**Band gap, electron affinity, mean nearest-neighbour distance and surface energy of films that contain arsenic**

This table covers 9 films that contain arsenic. Their band gap, electron affinity, mean nearest-neighbour distance and surface energy were calculated with PBEsol using the unnamed plane-wave code.

| crystal | crystal structure | film | band gap (eV) | electron affinity (eV) | mean nearest-neighbour distance (Å) | surface energy (J/m²) |
|---|---|---|---|---|---|---|
| BaCd2As2(10-11) | P-3m1 | 13.9 Å | 0.41 | 3.93 | 2.7795 | 0.71 |
| SrMg2As2(10-11) | P-3m1 | 16.9 Å | 1.34 | 2.51 | 2.7439 | 0.56 |
| InAs(110) | zinc blende | 12.9 Å | 0.56 | 4.31 | 2.6205 | 0.54 |
| GaInBiAs(11-20) | R3m | 4.4 Å | 1.03 | 3.69 | 2.5373 | 0.38 |
| Al4GaAs5(010) | Cm | 8.0 Å | 1.03 | 4.29 | 2.4342 | 0.77 |
| GaInAsP(010) | Cm | 10.2 Å | 0.85 | 4.23 | 2.4237 | 0.65 |
| In4As2PN(11-20) | R3m | 8.1 Å | 0.68 | 4.45 | 2.4070 | 0.41 |
| RuAs2(010) | Pnnm | 12.3 Å | 0.27 | 4.79 | 2.4029 | 1.59 |
| Ga3As2P(11-20) | P3m1 | 7.9 Å | 0.97 | 4.11 | 2.3828 | 0.72 |

The band gap and the electron affinity mostly move in opposite directions in this table. Against the trend, Al4GaAs5(010) combines a larger band gap than BaCd2As2(10-11) (1.03 eV versus 0.41 eV) with a larger electron affinity (4.29 eV versus 3.93 eV). Of the crystals listed, SrMg2As2(10-11) has the largest band gap, 1.34 eV, and RuAs2(010) the smallest, 0.27 eV.